The table below lists the band gap, ionisation energy and electron affinity of 7 films that contain arsenic. All values were calculated with r2SCAN+D3(BJ) in GPAW. All calculations used structures that had been relaxed beforehand with r2SCAN.

```json
[
  {"crystal": "AlGa2As2P(010)", "crystal structure": "Imm2", "film": "7.9 Å", "band gap (eV)": 1.4, "ionisation energy (eV)": 5.5, "electron affinity (eV)": 4.1},
  {"crystal": "AlGa2SbAs2(100)", "crystal structure": "I-4m2", "film": "8.2 Å", "band gap (eV)": 1.0, "ionisation energy (eV)": 5.0, "electron affinity (eV)": 4.0},
  {"crystal": "AlGa4As5(010)", "crystal structure": "Cm", "film": "4.0 Å", "band gap (eV)": 2.0, "ionisation energy (eV)": 5.6, "electron affinity (eV)": 3.6},
  {"crystal": "BAs(110)", "crystal structure": "zinc blende", "film": "8.5 Å", "band gap (eV)": 0.7, "ionisation energy (eV)": 5.4, "electron affinity (eV)": 4.7},
  {"crystal": "Al3As2P(11-20)", "crystal structure": "P3m1", "film": "6.0 Å", "band gap (eV)": 0.6, "ionisation energy (eV)": 5.6, "electron affinity (eV)": 5.0},
  {"crystal": "GaInAs2(11-20)", "crystal structure": "R3m", "film": "4.2 Å", "band gap (eV)": 1.9, "ionisation energy (eV)": 5.5, "electron affinity (eV)": 3.5},
  {"crystal": "AlIn2As3(100)", "crystal structure": "I-4m2", "film": "10.5 Å", "band gap (eV)": 1.1, "ionisation energy (eV)": 5.2, "electron affinity (eV)": 4.1}
]
```

Of the crystals in the table, Al3As2P(11-20) has the largest electron affinity, at 5.0 eV, and GaInAs2(11-20) has the smallest, at 3.5 eV. In most cases, a larger electron affinity goes together with a smaller band gap. Comparing AlGa2As2P(010) with AlGa2SbAs2(100) shows an exception. The electron affinity of AlGa2As2P(010) is larger (4.1 eV against 4.0 eV), while its band gap is larger (1.4 eV against 1.0 eV).